# Calculated effective electron mass and minimum direct gap of single layers that contain chlorine

For 14 single layers that contain chlorine we list here the effective electron mass and minimum direct gap, which were obtained from calculations with PBEsol, carried out in VASP 6.6.1.

\begin{tabular}{lrr}
\hline
crystal & electron mass (mₑ) & minimum direct gap (eV) \\
\hline
CdBiSe2Cl & 0.16 & 0.771 \\
CdBiS2Cl & 0.20 & 1.260 \\
Zn3SiPb2Cl18 & 1.48 & 1.523 \\
NbS2Cl2 & 1.14 & 1.637 \\
ZnPbCl6 & 1.43 & 1.776 \\
SbCl3 & 0.70 & 2.817 \\
ZnSnCl6 & 1.54 & 3.112 \\
LiBiCl4 & 0.50 & 3.117 \\
PbCl2 & 0.41 & 3.587 \\
CaHCl & 0.59 & 3.756 \\
ZnSiCl6 & 2.46 & 3.852 \\
InCl3 & 0.76 & 3.987 \\
AlCl3 & 1.25 & 5.585 \\
MgCl2 & 0.39 & 6.049 \\
\hline
\end{tabular}

The minimum direct gaps range from 0.771 eV for CdBiSe2Cl up to 6.049 eV for MgCl2. The effective electron mass and the minimum direct gap of these crystals do not appear to be related in any clear way. Among the 3 crystals that contain bismuth, the minimum direct gap is 1.716 eV on average, while the remaining crystals give a mean of 3.426 eV.